Calculated band gap and volume per atom of crystals that contain yttrium

The table below gives the band gap and volume per atom of 6 crystals that contain yttrium. I calculated all values with PBEsol in VASP. Measured band gaps are usually larger than those calculated with PBEsol.

| crystal | band gap (eV) | volume per atom (Å³) |
|---|---|---|
| Y2CuS4 (I4/mmm) | 0.00 | 19.42 |
| LaYRh2As2 (Imm2) | 0.00 | 20.43 |
| YPt2Si2 (I4/mmm) | 0.00 | 16.79 |
| YCd3Si2 (P6/mmm) | 0.00 | 20.87 |
| Y3ScO6 (P-3m1) | 3.28 | 14.39 |
| YGaPb (half-Heusler) | 0.00 | 26.48 |

As a tendency, the band gap and the volume per atom run in opposite directions: the crystals whose band gap is larger mostly have a volume per atom that is smaller.